Below are 9 crystals that contain chlorine with their band gaps. We computed them with WC, using FLEUR MaX-R8.1. All crystal structures had been relaxed with r2SCAN before these calculations. Mean atomic masses come from the formulas, not from the calculations.

```
crystal	structure	mean atomic mass (u)	band gap (eV)
Bi2AsSeCl	I-4m2	121.5	0.00
BaPbNCl	Pmm2	98.5	0.00
NaSr2SiCl	P4mm	52.4	0.00
Mg4AsBr3Cl2	P-62m	48.3	1.99
K2CdCl4	I4/mmm	47.5	3.15
Ca3Cu2Cl2O4	I4/mmm	34.7	0.00
Sc3C2Cl	P-3m1	32.4	0.47
NaCl	rock salt	29.2	5.07
MgHCl	P6_3/mmc	20.3	3.00
```

Crystals with a higher mean atomic mass mostly have a smaller band gap. Not all crystals follow this. Mg4AsBr3Cl2 has a higher mean atomic mass than Ca3Cu2Cl2O4, 48.3 u against 34.7 u. Its band gap, 1.99 eV, is still larger than the 0.00 eV of Ca3Cu2Cl2O4.